Listed below are the lattice parameter a, Young's modulus and lattice parameter b of 9 crystals of space group Fmm2 that contain sulfur, as calculated with PET-MAD-S 1.6 in UPET 0.3.1.

```
crystal        a (Å)  Young's modulus (GPa)  b (Å)
Ag2HgSnTe2S2  8.4068                     34  8.864
ZnCu2SnSe2S2  7.8034                     72  7.859
TiAg4Se2S2    8.4970                     33  8.736
Mg2Ge2SeC2S   6.7689                    116  7.402
Cu2HgSiSe2S2  7.9303                     69  7.953
ZnCu2PbSe2S2  7.9145                     63  7.929
Na2HgSnTe2S2  8.4032                     19  9.018
Zn2AlAgSe2S2  7.9990                     64  8.071
Pb2SeS3       7.6560                     61  8.831
```

Crystals with a larger lattice parameter a tend to have a lower Young's modulus. Counter to the trend, Cu2HgSiSe2S2 shows a Young's modulus of 69 GPa, which is higher than the 61 GPa found for Pb2SeS3, even though Cu2HgSiSe2S2 has the larger lattice parameter a (7.9303 Å against 7.6560 Å). Values of the lattice parameter a range from 6.7689 Å for Mg2Ge2SeC2S to 8.4970 Å for TiAg4Se2S2.